The 10 crystals of three elements in the table are listed with their volume per atom, density and band gap. These were obtained from calculations with AM05 in SIESTA. Unlike the other columns, the mean atomic mass is fixed by the chemical formula.

```
crystal	structure	volume per atom (Å³)	density (g/cm³)	mean atomic mass (u)	band gap (eV)
Al3BP4	P-43m	18.22	2.5	26.96	1.03
ZrCuSi2	P4/nmm	15.08	5.8	52.73	0.00
Al2PN	P3m1	15.08	2.7	24.74	0.00
YTlAu2	Heusler	20.95	13.6	171.81	0.00
AlGa2Sb3	I-4m2	29.39	5.0	88.62	0.37
Ti4Al7Co	Imm2	14.96	4.1	36.61	0.00
Al3GaSb4	Cm	29.56	4.5	79.71	0.81
MgTiS3	P1	19.81	2.8	33.67	0.19
TaMoN2	P-6m2	10.21	12.4	76.23	0.00
Cd4Te3Se	Pm	32.67	5.8	113.93	0.61
```

In most cases, a crystal whose band gap is larger also has a larger volume per atom. An exception: Al3BP4, with a larger band gap than AlGa2Sb3 (1.03 eV against 0.37 eV), has a volume per atom of 18.22 Å³, which is smaller than the 29.39 Å³ of AlGa2Sb3.